## Calculated mean nearest-neighbour distance and density of crystals of space group P-3m1

The table below lists the mean nearest-neighbour distance and density of 16 crystals of space group P-3m1, as calculated with PBE in GPAW. The mean atomic mass listed for each crystal is fixed by its formula rather than computed.

| crystal | mean nearest-neighbour distance (Å) | density (g/cm³) | mean atomic mass (u) |
|---|---|---|---|
| TiCrS2 | 2.444 | 4.596 | 41.0 |
| Al2InF9 | 1.852 | 3.345 | 28.3 |
| Pb3Te2Se | 3.197 | 7.935 | 159.3 |
| FeCo5 | 2.490 | 8.719 | 58.4 |
| Cr2TeSe | 2.754 | 6.109 | 77.6 |
| CuAu2Ge3 | 2.624 | 9.937 | 112.6 |
| KAlMo2O8 | 1.871 | 3.218 | 32.2 |
| Ti3Ta3Al2C4 | 2.272 | 8.324 | 65.7 |
| Ni2RuGe6 | 2.498 | 7.380 | 72.7 |
| LuF3 | 2.235 | 6.689 | 58.0 |
| Mg2PbN2 | 2.277 | 6.333 | 56.8 |
| CaCd2P2 | 2.707 | 4.780 | 65.4 |
| MgPb2TeSe2 | 3.004 | 7.030 | 120.7 |
| NbAl4C4 | 2.023 | 3.987 | 27.7 |
| Ta2Co9W | 2.542 | 12.506 | 89.7 |
| TiAl | 2.798 | 3.675 | 37.4 |

When the crystals are compared in pairs, the one with the higher mean atomic mass usually also has the higher density. A counterexample is Cr2TeSe, whose mean atomic mass (77.6 u) is higher than that of FeCo5 (58.4 u) but whose density (6.109 g/cm³) is lower than the value for FeCo5 (8.719 g/cm³).

Although the atoms of Cr2TeSe are heavier, it is the less dense of the two, because they take up more room: 21.105 Å³ per atom against 11.127 Å³ for FeCo5. For the subset of 5 crystals that contain aluminium, the average density amounts to 4.510 g/cm³, whereas the other crystals average 7.456 g/cm³.